### Computed lattice parameter c, mean nearest-neighbour distance and band gap for a set of crystals of space group I4/mmm that contain nitrogen

Using GPAW, we computed the lattice parameter c, mean nearest-neighbour distance and band gap of 9 crystals of space group I4/mmm that contain nitrogen at the LDA level. The results are listed in the table. The mean atomic mass listed in the table is not a calculated quantity but follows directly from the chemical formula.

```
crystal	mean atomic mass (u)	c (Å)	mean nearest-neighbour distance (Å)	band gap (eV)
Li2CN2	11	8.69	1.548	3.4
Zr2HfN3	67	13.49	2.231	0.0
Nb4N3	59	8.51	2.135	0.0
HfNb2N3	68	13.23	2.154	0.0
Zr2N2O	45	10.88	2.009	1.5
Ti2N2O	28	9.80	1.867	0.5
HfTi2N3	53	12.89	2.075	0.0
Hf2N2O	80	10.77	2.003	1.8
Zr2TiN3	45	13.24	2.154	0.0
```

Among the crystals considered, Zr2HfN3 has the largest lattice parameter c (13.49 Å), whereas Nb4N3 has the smallest lattice parameter c (8.51 Å). For the majority of entries, a crystal whose mean nearest-neighbour distance is larger than that of another also has a larger lattice parameter c. This trend is not without exceptions. Nb4N3 has a larger mean nearest-neighbour distance than Hf2N2O (2.135 Å against 2.003 Å), yet its lattice parameter c is smaller (8.51 Å against 10.77 Å).

Band gaps calculated with LDA are usually smaller than measured ones.